Calculated band gaps of crystals that contain selenium

For 16 crystals that contain selenium, we report the band gaps as obtained from calculations with SCAN, run in GPAW 26.7.0. Structural relaxation was done in a separate, earlier step with r2SCAN, and the values here were computed on the resulting structures. The column with the mean atomic mass is taken from the formula of each crystal rather than from the calculations.

| crystal | mean atomic mass (u) | band gap (eV) |
|---|---|---|
| Mg3ZnSeS3 (Pm) | 39 | 3.2 |
| Al2Ag2SeS3 (C2) | 56 | 2.2 |
| Al2Au2SeS3 (C2) | 78 | 2.2 |
| AlAgSeS (Cc) | 61 | 2.0 |
| Zn2SeS (R3m) | 60 | 2.0 |
| Li2HgSiSe4 (I-42m) | 70 | 1.6 |
| ZnCdSe2 (P3m1) | 84 | 1.1 |
| VCu3Se4 (P-43m) | 70 | 1.0 |
| ZrZnCu2Se4 (I-42m) | 75 | 1.0 |
| MnSe (zinc blende) | 67 | 0.6 |
| Ge6Te3Se2S (C2/m) | 84 | 0.3 |
| Cu2HgSiSe4 (I-42m) | 84 | 0.2 |
| PdSe (NiAs type) | 93 | 0.0 |
| Au2HgSiSe4 (I-42m) | 117 | 0.0 |
| CuAgHgSnSe4 (I-4) | 101 | 0.0 |
| SnSe (rock salt) | 99 | 0.0 |

The mean band gap is 2.0 eV among the 6 crystals that contain sulfur and 0.6 eV among the rest. As a rule, though not without exceptions, the crystals whose band gap is larger are those whose mean atomic mass is lower. Set against MnSe, Al2Au2SeS3 breaks the pattern: with 2.2 eV its band gap is larger than the 0.6 eV of MnSe, but with 78 u its mean atomic mass is higher than the 67 u of MnSe.

Whether every crystal in this set can be made is not something these calculations reveal, and some of the structures exist only on paper.